# Net spin moment per atom and volume per atom for a set of crystals of space group Ibam

For 10 crystals of space group Ibam, the table gives the net spin moment per atom and volume per atom. The calculations used PBE as implemented in VASP.

```
crystal      net moment per atom (μB)  volume per atom (Å³)
Lu2CoC4                         0.067                  12.2
K3MnAs2                         0.667                  32.5
Ba2Co3As2P2                     0.000                  22.7
Zr2Cr4Si5                       0.000                  13.8
Sc2Fe3Ge5                       0.000                  15.3
Ti2Cr4Si5                       0.000                  12.7
V2Cr2W2Si5                      0.149                  13.2
Hf2Cr4Si5                       0.000                  13.6
V2Fe3Sn3                        0.768                  16.2
Y2MnC4                          0.126                  13.1
```

The volume per atom and the net spin moment per atom show no clear relation in this table.